Calculations with r2SCAN, run in VASP, gave the density of states near the Fermi level and substitution energy of 12 point defects in crystals that contain gallium, which are listed in the table.

```
crystal,crystal structure,defect,DOS within 0.4 eV of the Fermi level (states/eV per atom),substitution energy (eV)
Ti2GaC,P6_3/mmc,"Si-doped, cell of 32 atoms",0.341,-0.15
ScGaInSb3,I4mm,"Zr-doped, cell of 30 atoms",0.347,-0.73
AlGaW2B2,Amm2,"Ge-doped, cell of 30 atoms",0.203,1.37
Mg6GaSb,Pmm2,"Bi-doped, cell of 32 atoms",0.405,0.27
Ga3In5Ir4,P-43m,"Sn-doped, cell of 24 atoms",0.443,0.06
TaNbGa6,P4/mmm,"Cd-doped, cell of 32 atoms",0.178,1.03
GaMo2C,P6_3/mmc,"Zn-doped, cell of 32 atoms",0.538,0.33
Sr2AlGa3Au4,C222,"Pd-doped, cell of 30 atoms",0.434,-0.15
Ti2Ga,P6_3/mmc,"Ge-doped, cell of 36 atoms",0.936,-0.52
Nb2GaC,P6_3/mmc,"Zn-doped, cell of 32 atoms",0.387,0.59
Ba2MgGa7,P-4m2,"Sn-doped, cell of 40 atoms",0.265,-0.07
Ti10Ga6C,P-31m,"Zn-doped, cell of 51 atoms",0.859,1.05
```

In this set, the density of states near the Fermi level was highest for Ge-doped Ti2Ga, with 0.936 states/eV per atom, and lowest for Cd-doped TaNbGa6, with 0.178 states/eV per atom. No clear connection between the substitution energy and the density of states near the Fermi level was found in this set. A mean density of states near the Fermi level of 0.712 states/eV per atom was found for the 3 crystals that contain titanium, and one of 0.356 states/eV per atom for all others.

All defects were treated as neutral. Their energies were taken relative to the pure elements, with which the atoms were exchanged.